## Change in volume per atom and substitution energy of indium-doped crystals

Let's look at 16 indium-doped crystals. We use UPET 0.3.1 with PET-MAD-S 1.6 to calculate their change in volume per atom and substitution energy, and the table sums them up.

| crystal | crystal structure | defect | change in volume (%) | substitution energy (eV) |
|---|---|---|---|---|
| Si3Ge3N8 | Pm | In-doped, cell of 28 atoms | 3.7 | 3.068 |
| SiSnC2 | R3m | In-doped, cell of 28 atoms | 3.0 | 2.042 |
| TaSiC2 | P6_3mc | In-doped, cell of 32 atoms | 3.0 | 1.890 |
| NiSi | P2_13 | In-doped, cell of 32 atoms | 2.8 | 0.622 |
| SiGeO4 | Cmmm | In-doped, +1.6% biaxial strain in the (001) plane, cell of 24 atoms | 2.8 | 2.999 |
| Hf2Ge | I4/mcm | In-doped, cell of 24 atoms | 1.9 | 1.786 |
| SiGe2Sn | R3m | In-doped, cell of 28 atoms | 1.7 | −0.301 |
| ZnHgSe2 | P3m1 | In-doped, cell of 32 atoms | 1.6 | 0.288 |
| AlAu4 | R-3m | In-doped, cell of 35 atoms | 1.6 | 0.851 |
| Mg2Pb | antifluorite | In-doped, cell of 24 atoms | 1.6 | 0.758 |
| SiGe3 | Cm | In-doped, cell of 36 atoms | 1.3 | 0.468 |
| Mg2Ge | antifluorite | In-doped, cell of 48 atoms | 1.3 | 1.133 |
| ZnCdHgTe3 | P3m1 | In-doped, −2.4% biaxial strain in the (0001) plane, cell of 24 atoms | 0.4 | −0.525 |
| CdSnP2 | R3m | In-doped, cell of 28 atoms | 0.4 | −0.468 |
| Sb | R-3m | In-doped, cell of 32 atoms | −0.6 | −0.021 |
| Si3Ge3SnC | Pmm2 | In-doped, cell of 32 atoms | −0.8 | −0.053 |

Of all these crystals, In-doped ZnCdHgTe3 shows the lowest substitution energy at −0.525 eV, while In-doped Si3Ge3N8 reaches 3.068 eV, the highest substitution energy here. The table shows a clear tendency. Crystals whose substitution energy is higher mostly have a change in volume per atom that is larger too. In-doped Mg2Ge breaks this: its substitution energy is 1.133 eV against −0.301 eV for In-doped SiGe2Sn, so it has the higher substitution energy, yet its change in volume per atom of 1.3 % is smaller than the 1.7 % of In-doped SiGe2Sn. In-doped Si3Ge3SnC and In-doped ZnCdHgTe3 break the pattern too: In-doped Si3Ge3SnC has the higher substitution energy (−0.053 eV against −0.525 eV), yet its change in volume per atom is smaller, −0.8 % against 0.4 %. These are neutral defects, and the energies assume atoms are exchanged with the pure elements.